# Computed maximum atomic spin moment and formation energy of crystals that contain lithium

For this part of the report, 11 crystals that contain lithium were calculated with PBE in Quantum ESPRESSO, and their maximum atomic spin moment and formation energy are given in the table. The mean atomic mass was not calculated in the runs. It was worked out from the chemical formula.

```
crystal         structure  max. spin moment of an atom (μB)  formation energy (eV/atom)  mean atomic mass (u)
LiNiP3O9               R3                               1.6                       -1.95                    22
LiCoF4           I4_1/amd                               2.9                       -2.10                    24
LiNiO2              Fd-3m                               0.8                       -1.27                    24
Li2NbCr3O8           R-3m                               2.4                       -2.20                    28
LiMn2CuO4             P-1                               3.2                       -1.45                    31
LiNbMnO4           P4_322                               4.0                       -2.21                    31
LiNbFeO4             Imma                               3.4                       -2.05                    31
LiFeSnO4            I-4m2                               3.6                       -1.56                    35
LiCo6B4             P-6m2                               0.3                       -0.15                    37
LiFe3Co3Si4           R3m                               1.7                       -0.37                    42
LiFe3Co3Si2Ge2        R3m                               1.9                       -0.26                    50
```

I found that a larger maximum atomic spin moment usually went together with a lower formation energy. This did not hold for LiFeSnO4 and Li2NbCr3O8. The maximum atomic spin moment of LiFeSnO4 was larger, 3.6 μB against 2.4 μB, yet its formation energy was higher, -1.56 eV/atom against -2.20 eV/atom. For the 3 crystals that contain niobium, the mean maximum atomic spin moment came to 3.3 μB, compared with 2.0 μB for all the others.